Films that contain tellurium: band gap, ionisation energy, mean nearest-neighbour distance and electron affinity

The table lists band gap, ionisation energy, mean nearest-neighbour distance and electron affinity for 12 films that contain tellurium. All values were calculated with LDA in SIESTA 5.4.2.

```
crystal	crystal structure	film	band gap (eV)	ionisation energy (eV)	mean nearest-neighbour distance (Å)	electron affinity (eV)
Zn3TeSe2(10-10)	–	10 Å, Te at the surface	1.21	5.212	2.4574	3.999
SrZnTe2(110)	–	9 Å, Zn at the surface	0.20	5.819	2.8995	5.618
ZnHg2Te2Se(100)	Imm2	4.4 Å	1.59	5.410	2.5870	3.818
Na2Te(311)	antifluorite	8.7 Å	1.42	3.874	2.8931	2.452
Zn2CdHg3Te6(010)	Cm	6.7 Å	1.94	5.458	2.6536	3.521
SrTe(110)	–	9 Å, Sr at the surface	1.98	4.233	3.1757	2.251
ZnTe(110)	zinc blende	8.7 Å	2.08	5.351	2.5864	3.272
CdGe2Te3(11-20)	–	13 Å, Cd at the surface	0.45	4.931	2.7841	4.476
Pb2TeSe(010)	–	8 Å, Se at the surface	0.47	5.057	3.0134	4.591
GeSnTeSe(11-20)	R3m	4.2 Å	0.83	4.837	2.6792	4.007
Ge2PbTe3(11-20)	–	13 Å, Pb at the surface	0.45	4.366	2.8921	3.916
Ge2SnTe3(11-20)	–	13 Å, Sn at the surface	0.19	4.383	2.8662	4.189
```

A larger electron affinity mostly goes with a smaller band gap in this table. Compare Zn2CdHg3Te6(010) with Na2Te(311). Zn2CdHg3Te6(010) has the larger electron affinity (3.521 eV against 2.452 eV), but its band gap is larger (1.94 eV against 1.42 eV). Electron affinity ranges from 2.251 eV for SrTe(110) to 5.618 eV for SrZnTe2(110).